Below are 16 crystals that contain niobium with their shear modulus, mean nearest-neighbour distance and Debye temperature, calculated with PET-OMAD-S using UPET.

```
crystal	structure	shear modulus (GPa)	mean nearest-neighbour distance (Å)	elastic Debye temperature (K)
TaNbTe8	P422	26	2.870	198.4
TaNbBi2	Cm	43	2.843	216.4
TaNbSb4	P2/c	69	2.837	315.4
TaNb	P4/mmm	22	2.836	170.2
NbPtSi2	Pmmm	61	2.660	340.0
TaNb3Se6	Pm	41	2.566	280.2
Li2TaNbSe6	R-3	34	2.554	282.9
NbAg3Se4	Imm2	9	2.504	137.4
LiNbS2	P6_3/mmc	53	2.490	459.9
ZrNbN2	P-3m1	130	2.223	602.1
TaNbC2	C2/c	145	2.208	536.0
Ta2NbW2C5	C2/m	132	2.168	470.3
Nb4CN	P2_1/m	65	2.163	396.3
Ti2Nb3CN4	Immm	146	2.143	687.4
NbC	zinc blende	55	2.080	413.9
NbV2B6	R-3m	202	1.930	956.5
```

On the whole, the Debye temperature and the shear modulus rise together, though not in every case. LiNbS2 and TaNbSb4 run the other way. The Debye temperature of LiNbS2, at 459.9 K, is higher than the 315.4 K of TaNbSb4, yet the shear modulus of LiNbS2 is lower, at 53 GPa against 69 GPa. Here is a further case. TaNbBi2 has a Debye temperature of 216.4 K and a shear modulus of 43 GPa. Li2TaNbSe6 has a higher Debye temperature of 282.9 K, yet its shear modulus is lower, at 34 GPa. In the table, 3 crystals contain selenium. Their mean Debye temperature is 233.5 K, compared with 443.3 K for the rest.